The table holds 11 films with (001) faces that contain carbon with their density of states near the Fermi level and mean nearest-neighbour distance, all calculated with PBE using GPAW.

| crystal | crystal structure | film | DOS within 0.2 eV of the Fermi level (states/eV per atom) | mean nearest-neighbour distance (Å) |
|---|---|---|---|---|
| ZrHfC2(001) | – | 9 Å, Zr at the surface | 0.16 | 2.289 |
| ZrTiC2(001) | – | 9 Å, Zr at the surface | 0.21 | 2.156 |
| TaNb2C3(001) | I4/mmm | 13.5 Å | 0.32 | 2.179 |
| HfTaWC3(001) | – | 10 Å, W at the surface | 0.34 | 2.189 |
| Sc2Nb3C5(001) | – | 11 Å, Sc at the surface | 0.36 | 2.176 |
| NbC(001) | – | 11 Å, Nb at the surface | 0.37 | 2.183 |
| Ta4C5(001) | I4/m | 8.8 Å | 0.41 | 2.127 |
| Nb3Mo2C5(001) | – | 11 Å, Mo at the surface | 0.52 | 2.162 |
| TiMoC2(001) | – | 9 Å, Mo at the surface | 0.55 | 2.068 |
| Ti2C(001) | Fd-3m | 8.6 Å | 0.62 | 2.088 |
| Ta2VC3(001) | Immm | 4.7 Å | 0.75 | 2.143 |

As a rough rule, a higher density of states near the Fermi level comes with a smaller mean nearest-neighbour distance in these crystals. NbC(001) and ZrTiC2(001) do not fit the trend: density of states near the Fermi level 0.37 states/eV per atom against 0.21 states/eV per atom, yet mean nearest-neighbour distance 2.183 Å against 2.156 Å, so the mean nearest-neighbour distance of NbC(001) is larger. The same kind of break shows up for Ta2VC3(001) and TiMoC2(001). With 0.75 states/eV per atom, Ta2VC3(001) has a higher density of states near the Fermi level than TiMoC2(001) with 0.55 states/eV per atom, but Ta2VC3(001) ends up with the larger mean nearest-neighbour distance, 2.143 Å versus 2.068 Å.